# Crystals of two elements and their estimated Vickers hardness and mean nearest-neighbour distance

Listed below are 11 crystals of two elements together with their estimated Vickers hardness and mean nearest-neighbour distance. These values were obtained from calculations with PW91 performed in VASP.

| crystal | estimated Vickers hardness (GPa) | mean nearest-neighbour distance (Å) |
|---|---|---|
| SiSn5 (P-3m1) | 3.2 | 2.7566 |
| InAs (zinc blende) | 3.7 | 2.6787 |
| AlAs (wurtzite) | 5.9 | 2.4787 |
| GaAs (zinc blende) | 6.1 | 2.4886 |
| SiGe5 (P-3m1) | 6.9 | 2.4645 |
| InN (wurtzite) | 7.9 | 2.1837 |
| SiGe (wurtzite) | 8.1 | 2.4263 |
| SiGe (zinc blende) | 8.3 | 2.4310 |
| AlN (zinc blende) | 18.4 | 1.9051 |
| BAs (zinc blende) | 18.8 | 2.0866 |
| SiC (zinc blende) | 28.4 | 1.8967 |

Among these crystals, SiSn5 had the lowest estimated Vickers hardness (3.2 GPa) and SiC the highest (28.4 GPa). On the whole, the estimated Vickers hardness decreased as the mean nearest-neighbour distance increased, so that crystals with a larger mean nearest-neighbour distance mostly had a lower estimated Vickers hardness. An exception to this tendency was SiGe (zinc blende): its mean nearest-neighbour distance was larger than that of InN (2.4310 Å against 2.1837 Å), yet its estimated Vickers hardness was higher (8.3 GPa against 7.9 GPa).